Listed here are 12 films with (0001) faces that contain oxygen with their band gap, ionisation energy and electron affinity. The values were calculated with PBE, using GPAW. The geometries were taken from an earlier relaxation with PBEsol.

```
crystal        crystal structure                    film  band gap (eV)  ionisation energy (eV)  electron affinity (eV)
CO2(0001)                 P3_221                   4.6 Å          5.453                     8.8                     3.3
SiO2(0001)                P3_221                  10.9 Å          3.824                     8.3                     4.5
GeO2(0001)                P3_221                   7.6 Å          2.831                     8.2                     5.4
Ga2O3(0001)                 R-3c                   6.7 Å          3.165                     7.3                     4.1
Si2SO3(0001)                   –   7 Å, S at the surface          3.068                     6.8                     3.8
In2O3(0001)                 R-3c                   7.2 Å          1.671                     6.7                     5.0
TiZnO3(0001)                 R-3                   9.2 Å          3.208                     6.4                     3.2
Al3GaO6(0001)                  –  9 Å, Ga at the surface          3.962                     6.3                     2.3
MgSnO3(0001)                 R-3                  18.8 Å          2.943                     6.1                     3.2
Si2SeO3(0001)                  –  7 Å, Se at the surface          2.533                     6.1                     3.6
Al3InO6(0001)                  –  9 Å, In at the surface          1.963                     4.4                     2.5
ScAl3O6(0001)                  –  9 Å, Sc at the surface          1.710                     2.8                     1.1
```

On the whole, the ionisation energy is higher where the electron affinity is larger. Compared with CO2(0001), In2O3(0001) has the larger electron affinity (5.0 eV against 3.3 eV) and yet the lower ionisation energy (6.7 eV against 8.8 eV). At one end of the range stands GeO2(0001), with an electron affinity of 5.4 eV. At the other stands ScAl3O6(0001), with 1.1 eV.